**Table of minimum direct gap, Young's modulus and maximum zone-centre phonon frequency without LO shift for crystals of space group R3m**

This log entry collects the minimum direct gap, Young's modulus and maximum zone-centre phonon frequency without LO shift of 8 crystals of space group R3m, calculated at the WC level in SIESTA 5.4.2. Mean atomic mass comes from the chemical formula, not from the calculations.

```
crystal      minimum direct gap (eV)  Young's modulus (GPa)  max. phonon at Γ, no LO shift (cm⁻¹)  mean atomic mass (u)
Al2AsP                         2.172                    107                                 421.9                  40.0
ZnAlPSe                        2.123                     96                                 445.4                  50.6
GeTe                           0.571                     92                                 122.9                 100.1
Al2SbAs                        0.502                     85                                 358.4                  62.7
SnPbSeS                        1.231                     83                                 188.3                 109.2
ZnAlSbSe                       0.204                     67                                 344.8                  73.3
Zn3Cd2Se2S3                    0.824                     54                                 332.6                  67.5
Zn2AsI                         0.321                     41                                 266.5                  83.1
```

On the whole, minimum direct gap and Young's modulus rise together. Where the minimum direct gap is larger, the Young's modulus is mostly higher too. An exception is SnPbSeS against GeTe. Its minimum direct gap is larger (1.231 eV against 0.571 eV), yet its Young's modulus is lower (83 GPa against 92 GPa).